Crystals of three elements: calculated density and volume per atom

The density and volume per atom given below for 19 crystals of three elements come from calculations with PBE in VASP. The mean atomic mass listed in the table is taken from the formula rather than from the calculations.

```
crystal	structure	density (g/cm³)	volume per atom (Å³)	mean atomic mass (u)
SrAgI3	cubic perovskite	4.9	39.11	115
GeSb2Te4	P6mm	5.8	34.07	118
AlGa2Sb3	P6_3mc	4.9	30.03	89
HoNbSe3	P6mm	5.5	29.97	99
Ge2Sb2Se	P4/mmm	5.5	28.34	94
Sb2Te4O	R-3m	6.7	27.32	110
BeCd3Te4	Cmmm	6.7	26.51	107
GeSn2Se3	Immm	5.8	26.11	91
ScTlS3	cubic perovskite	4.5	25.55	69
Cd2TeO	Pna2_1	6.2	24.77	92
Al3Ga2As5	P1	4.2	23.65	60
Sc4BSb3	P6_3/mmc	5.0	22.87	69
Lu2Si3P	P6/mmm	6.5	19.67	78
TlPdIr	P-62m	15.0	18.59	168
Cu5Au8Ru7	P1	14.3	15.14	130
Ta2GeO	R-3m	12.9	14.46	113
ZnSi2N2	P4/mmm	3.8	13.02	30
ScAl2N3	P3m1	3.2	12.04	23
TaRhN2	P4/mmm	12.2	10.62	78
```

On the whole, crystals with a higher mean atomic mass also tend to have a higher density, although the trend is not without exceptions. SrAgI3 and TaRhN2 run against this tendency. Although the mean atomic mass of SrAgI3 is higher, 115 u as against 78 u, its density (4.9 g/cm³) is lower than that of TaRhN2 (12.2 g/cm³). The volume per atom of SrAgI3 is 39.11 Å³, against 10.62 Å³ for TaRhN2. Because density is the mean atomic mass divided by this volume, the extra room makes SrAgI3 the less dense crystal even though its atoms are heavier. The 3 crystals that contain aluminium have a mean density of 4.1 g/cm³, compared with 7.6 g/cm³ for the others.

Because PBE usually overestimates volumes slightly, the densities it gives are slightly too low.